### Calculated shear modulus, Poisson's ratio, bulk modulus and density for crystals that contain arsenic

Calculations with PET-MAD-S 1.6+D3(BJ), performed in UPET, provide the shear modulus, Poisson's ratio, bulk modulus and density of the 9 crystals that contain arsenic tabulated below.

| crystal | structure | shear modulus (GPa) | Poisson's ratio | bulk modulus (GPa) | density (g/cm³) |
|---|---|---|---|---|---|
| AsPTe3 | P2/m | 19.6 | 0.270 | 36 | 6.045 |
| Li2Zn2AsP | P-4m2 | 53.3 | 0.177 | 65 | 4.364 |
| AlAs | wurtzite | 39.9 | 0.264 | 71 | 3.741 |
| As2Te3 | R-3m | 20.4 | 0.262 | 36 | 6.244 |
| Al4As3P | Pmm2 | 42.0 | 0.257 | 73 | 3.434 |
| Zn4Ge2SnPbAs8 | C2 | 34.8 | 0.267 | 63 | 5.808 |
| InAs | wurtzite | 26.2 | 0.304 | 58 | 5.628 |
| Al2BAsP2 | P3m1 | 57.6 | 0.241 | 92 | 3.080 |
| GaAs | wurtzite | 40.8 | 0.244 | 66 | 5.346 |

Along the series AlAs 71 GPa, GaAs 66 GPa, InAs 58 GPa, in which a single element is replaced by the next one down its group, the bulk modulus falls at each step. The bulk modulus and the density show a broad tendency to run in opposite directions. Crystals with a higher bulk modulus mostly have a lower density. Against this tendency, Zn4Ge2SnPbAs8 has a higher bulk modulus than InAs (63 GPa and 58 GPa) but a higher density (5.808 g/cm³ and 5.628 g/cm³).